# Table of calculated outward shift of the neighbours and maximum shift of a host atom: nitrogen vacancies in crystals that contain nitrogen

The values in this table come from GFN1-xTB calculations in tblite 0.8.0 and cover the outward shift of the neighbours and maximum shift of a host atom of 11 nitrogen vacancies in crystals that contain nitrogen.

| crystal | crystal structure | defect | mean outward shift of neighbours (Å) | max. shift of a host atom (Å) |
|---|---|---|---|---|
| B2PN | R3m | N vacancy, cell of 27 atoms | -0.416 | 1.7 |
| In4P3N | P-43m | N vacancy, cell of 31 atoms | -0.229 | 0.2 |
| HfSi4GeN8 | Pm | N vacancy (site 8 of 8), cell of 41 atoms | -0.222 | 0.2 |
| TiN | I4/mmm | N vacancy, −4.5% biaxial strain in the (001) plane, cell of 31 atoms | -0.077 | 0.1 |
| Ga3NO3 | R-3m | N vacancy, cell of 27 atoms | -0.051 | 0.3 |
| Ti5CN4 | C2/m | N vacancy (site 1 of 2), cell of 29 atoms | -0.044 | 0.1 |
| TiVCN | R3m | N vacancy, cell of 27 atoms | -0.042 | 0.1 |
| Si2GeN4 | Pm | N vacancy (site 4 of 8), cell of 27 atoms | -0.035 | 0.1 |
| Ti8N5 | P-4m2 | N vacancy (site 3 of 4), cell of 25 atoms | -0.034 | 0.1 |
| Ti8CN3 | P-4m2 | N vacancy (site 2 of 2), cell of 23 atoms | -0.025 | 0.1 |
| Ti2CN | R-3m | N vacancy, cell of 31 atoms | -0.021 | 0.0 |

In general, the maximum shift of a host atom falls as the outward shift of the neighbours rises, although not in every case. The tendency does not hold between the N vacancy in Ga3NO3 and the N vacancy in In4P3N: the outward shift of the neighbours is -0.051 Å for the N vacancy in Ga3NO3 and -0.229 Å for the N vacancy in In4P3N, but the maximum shift of a host atom is 0.3 Å for the N vacancy in Ga3NO3 and 0.2 Å for the N vacancy in In4P3N, so the N vacancy in Ga3NO3 has the larger maximum shift of a host atom. The outward shift of the neighbours ranges from -0.416 Å for the N vacancy in B2PN to -0.021 Å for the N vacancy in Ti2CN. Among the 6 crystals that contain titanium, the mean outward shift of the neighbours is -0.041 Å, against -0.191 Å for all other entries.